## Table of distance to the site's neighbours, change in volume per atom and maximum gap near the Fermi level for lanthanum-doped crystals that contain oxygen

Calculated data: distance to the site's neighbours, change in volume per atom and maximum gap near the Fermi level of 9 lanthanum-doped crystals that contain oxygen. Method: PBEsol. Program: unnamed code.

```
crystal     crystal structure                      defect  mean distance to neighbours (Å)  change in volume (%)  max. gap near the Fermi level (eV)
Sr2GeO4                  Ama2  La-doped, cell of 28 atoms                            2.261                 0.061                               2.228
ZrHfTi2O8                  Pm  La-doped, cell of 48 atoms                            2.329                 0.262                               2.461
ThSiO4               I4_1/amd  La-doped, cell of 48 atoms                            2.464                 0.504                               4.980
CaHf2PbO6                Imm2  La-doped, cell of 40 atoms                            2.461                 1.031                               3.282
Y3TaO7                   Cmcm  La-doped, cell of 44 atoms                            2.525                 1.073                               3.573
Gd2O3                   P-3m1  La-doped, cell of 30 atoms                            2.467                 1.252                               3.005
YCuO2                    R-3m  La-doped, cell of 28 atoms                            2.400                 2.393                               2.549
Mg2Zn3CdO6                 Cm  La-doped, cell of 36 atoms                            2.256                 4.192                               1.040
Sc2O3                    C2/m  La-doped, cell of 30 atoms                            2.367                 4.286                               3.613
```

Distance to the site's neighbours and maximum gap near the Fermi level tend to rise together. Where the distance to the site's neighbours is larger, the maximum gap near the Fermi level is mostly larger. La-doped Gd2O3 goes against this: its distance to the site's neighbours is larger than that of La-doped Sc2O3 (2.467 Å against 2.367 Å), yet its maximum gap near the Fermi level is smaller (3.005 eV against 3.613 eV). The largest distance to the site's neighbours is that of La-doped Y3TaO7, at 2.525 Å. The smallest distance to the site's neighbours is that of La-doped Mg2Zn3CdO6, at 2.256 Å.